For this table we took 8 films with (100) faces and ran PBEsol calculations in CP2K to get their work function and surface energy.

```json
[
  {"crystal": "PdSe2(100)", "crystal structure": "Pa-3", "film": "12.6 Å", "work function (eV)": 4.97, "surface energy (J/m²)": 0.4},
  {"crystal": "SnPbTeS(100)", "crystal structure": "Pmmn", "film": "6.5 Å", "work function (eV)": 4.10, "surface energy (J/m²)": 0.5},
  {"crystal": "Al5Ag(100)", "crystal structure": "C2/m", "film": "21.2 Å", "work function (eV)": 4.07, "surface energy (J/m²)": 1.0},
  {"crystal": "NbVO4(100)", "crystal structure": "P-42_1m", "film": "4.7 Å", "work function (eV)": 5.15, "surface energy (J/m²)": 1.1},
  {"crystal": "Ir2RuSi6(100)", "crystal structure": "I4/mmm", "film": "3.9 Å", "work function (eV)": 4.89, "surface energy (J/m²)": 1.5},
  {"crystal": "HfSi2(100)", "crystal structure": "Cmcm", "film": "7.3 Å", "work function (eV)": 4.69, "surface energy (J/m²)": 2.2},
  {"crystal": "HfCoNiSi2(100)", "crystal structure": "I-4m2", "film": "3.7 Å", "work function (eV)": 4.46, "surface energy (J/m²)": 2.4},
  {"crystal": "Al3CoRu2(100)", "crystal structure": "Cmmm", "film": "8.3 Å", "work function (eV)": 4.98, "surface energy (J/m²)": 2.5}
]
```

For work function, the range ran from 4.07 eV for Al5Ag(100) up to 5.15 eV for NbVO4(100). Between work function and surface energy we found no clear relation in this table. For PdSe2(100) and Al3CoRu2(100) the work function was practically the same (4.97 eV and 4.98 eV), while the surface energy was not, with 0.4 J/m² for PdSe2(100) and 2.5 J/m² for Al3CoRu2(100).